**Calculated electron affinity, ionisation energy and band gap for films that contain indium**

I ran HSE06@PBE calculations in GPAW on 10 films that contain indium to get their electron affinity, ionisation energy and band gap. The table gives the results. Before these calculations I relaxed the structures with PBEsol.

| crystal | crystal structure | film | electron affinity (eV) | ionisation energy (eV) | band gap (eV) |
|---|---|---|---|---|---|
| AlIn2As3(010) | Imm2 | 18.9 Å | 3.88 | 5.3 | 1.4 |
| Ga2In2SbAsP2(11-20) | – | 8 Å, Sb at the surface | 3.47 | 5.3 | 1.9 |
| GaInAsP(010) | Pm | 18.3 Å | 3.78 | 5.4 | 1.6 |
| Al2InAs3(100) | I-4m2 | 8.2 Å | 3.85 | 5.5 | 1.7 |
| AlIn3N4(10-10) | – | 12 Å, Al at the surface | 4.78 | 5.9 | 1.1 |
| AlGa2In2P5(010) | Cm | 4.0 Å | 3.40 | 6.0 | 2.6 |
| AlIn3P4(11-20) | P3m1 | 4.1 Å | 3.39 | 6.1 | 2.8 |
| InAgS2(110) | I-42d | 8.2 Å | 4.38 | 6.6 | 2.2 |
| AlGaInN3(001) | P2_1 | 4.9 Å | 4.26 | 6.7 | 2.4 |
| LiInS2(11-20) | – | 8 Å, S at the surface | 3.59 | 7.1 | 3.5 |

Of all entries, LiInS2(11-20) comes out with the largest band gap (3.5 eV), while AlIn3N4(10-10) has the smallest (1.1 eV). There is a tendency for the band gap to be larger in crystals whose ionisation energy is higher, but it does not hold for every pair. AlIn3N4(10-10) does not fit this: its ionisation energy is higher than that of Ga2In2SbAsP2(11-20) (5.9 eV against 5.3 eV), yet its band gap is smaller (1.1 eV against 1.9 eV).